The table lists 11 crystals of four elements with their mean nearest-neighbour distance, maximum zone-centre phonon frequency without LO shift and minimum optical phonon frequency. All values were calculated with SevenNet-0 in SevenNet.

| crystal | structure | mean nearest-neighbour distance (Å) | max. phonon at Γ, no LO shift (cm⁻¹) | min. optical phonon at Γ (cm⁻¹) |
|---|---|---|---|---|
| In2SiGeO7 | Pm | 1.7730 | 953.89 | −37 |
| ZrTiSn2O6 | Fm-3m | 2.1637 | 825.61 | −201 |
| NaLaHf2O6 | P4/mmm | 2.2110 | 763.56 | −65 |
| CsNdTi2O6 | P4/mmm | 2.1389 | 701.14 | −250 |
| YScGa2O6 | P-3m1 | 2.0060 | 668.05 | 104 |
| Hf4AlGaC2 | P-6m2 | 2.4529 | 532.96 | 37 |
| LaLuCO | R3m | 2.4251 | 492.04 | 77 |
| CoCuW8Si2 | P422 | 2.5097 | 466.11 | 64 |
| Ti3V3Si2Ge | P-6 | 2.5077 | 411.57 | 130 |
| Hf2TiNbSi4 | Pm | 2.5404 | 382.24 | 80 |
| Ge3SnTe3Se | Cm | 2.8074 | 171.05 | 47 |

The mean nearest-neighbour distance ranges from 1.7730 Å for In2SiGeO7 to 2.8074 Å for Ge3SnTe3Se. As a rule, the mean nearest-neighbour distance is smaller where the maximum zone-centre phonon frequency without LO shift is higher. The rule does not always hold. Among the departures from this tendency is ZrTiSn2O6. Its maximum zone-centre phonon frequency without LO shift of 825.61 cm⁻¹ exceeds the 668.05 cm⁻¹ of YScGa2O6, whereas its mean nearest-neighbour distance (2.1637 Å) is larger than the 2.0060 Å found for YScGa2O6. A negative value in this table marks an imaginary phonon frequency. An imaginary frequency means that the structure is not stable in this form. Not every crystal here may be possible to make. Calculations of this kind cannot tell, and some are known only on paper.